Density and volume per atom for a set of crystals that contain sulfur

The density and volume per atom of 11 crystals that contain sulfur were computed with PBE in the unnamed code. The table collects the results. Mean atomic masses are taken from the formulas, not from the calculations.

| crystal | mean atomic mass (u) | density (g/cm³) | volume per atom (Å³) |
|---|---|---|---|
| CdTeS4 (I4/mmm) | 61 | 4.53 | 22.5 |
| Sn3PbS4 (Pm) | 86 | 5.57 | 25.8 |
| ZnS (Pmm2) | 49 | 3.20 | 25.3 |
| SnPb3S4 (Fmm2) | 109 | 6.71 | 26.9 |
| Sn4SeS3 (I4/mmm) | 81 | 5.24 | 25.8 |
| Be3Te2S (Cmc2_1) | 52 | 4.43 | 19.6 |
| CdS (Pmmm) | 72 | 3.26 | 36.8 |
| K5AgS3 (P6/mmm) | 44 | 1.71 | 43.1 |
| Mg2ZnS3 (P31m) | 35 | 2.63 | 22.1 |
| Mg2BeS3 (P6/mmm) | 26 | 1.44 | 29.7 |
| Bi3Te2S (P3m1) | 152 | 6.14 | 41.2 |

Of all entries, SnPb3S4 has the highest density (6.71 g/cm³). Mg2BeS3 has the lowest (1.44 g/cm³). The density tends to be higher in crystals whose mean atomic mass is higher. The tendency does not hold for CdS and CdTeS4. Although the mean atomic mass of CdS is higher (72 u against 61 u), its density is lower (3.26 g/cm³ against 4.53 g/cm³). Density is the mean atomic mass divided by the volume per atom. For CdS, the volume per atom of 36.8 Å³ is above the 22.5 Å³ of CdTeS4. This more than offsets its heavier atoms, so CdS is the less dense crystal. For the 3 crystals that contain tin, the mean density is 5.84 g/cm³, against 3.42 g/cm³ for the rest.